For each of 13 crystals that contain titanium, the band gap, effective hole mass and formation energy were calculated with PBEsol, using VASP, and are entered in the table.

| crystal | band gap (eV) | hole mass (mₑ) | formation energy (eV/atom) |
|---|---|---|---|
| BaCaTi2O6 (Pm) | 2.09 | 1.19 | -3.211 |
| BaTi3Pb2O9 (Cmmm) | 1.63 | 0.62 | -2.672 |
| BaSrTiSnO6 (F-43m) | 3.08 | 1.06 | -2.780 |
| Mg4HfTiS8 (P222_1) | 1.01 | 0.71 | -1.419 |
| KScTi2O6 (Amm2) | 2.40 | 1.60 | -3.003 |
| TiCdB2O6 (R-3) | 2.76 | 1.08 | -2.436 |
| ScTi2AgO6 (I-42m) | 1.53 | 1.74 | -2.668 |
| Zr2TiSnO8 (Pmma) | 1.91 | 2.08 | -2.947 |
| TiPtGe (half-Heusler) | 0.89 | 0.64 | -0.897 |
| HfTi3O8 (P2) | 2.75 | 1.97 | -3.266 |
| Mg3Ti2O7 (Cmc2_1) | 2.89 | 1.00 | -2.972 |
| ZrTi3O8 (Immm) | 1.97 | 2.34 | -3.211 |
| TiCoBi (half-Heusler) | 0.93 | 0.67 | -0.359 |

Most crystals with a higher formation energy have a smaller effective hole mass, but the trend is not strict. ScTi2AgO6 goes against this: its formation energy is higher than that of Mg3Ti2O7 (-2.668 eV/atom against -2.972 eV/atom), yet its effective hole mass of 1.74 mₑ is larger than the 1.00 mₑ of Mg3Ti2O7. Split by whether they contain oxygen: 10 crystals do, with a mean effective hole mass of 1.47 mₑ, and the rest average 0.67 mₑ. The formation energy hardly differs between BaTi3Pb2O9 (-2.672 eV/atom) and ScTi2AgO6 (-2.668 eV/atom), yet the effective hole mass does: 0.62 mₑ against 1.74 mₑ. ZrTi3O8 has the largest effective hole mass, at 2.34 mₑ. BaTi3Pb2O9 has the smallest, at 0.62 mₑ.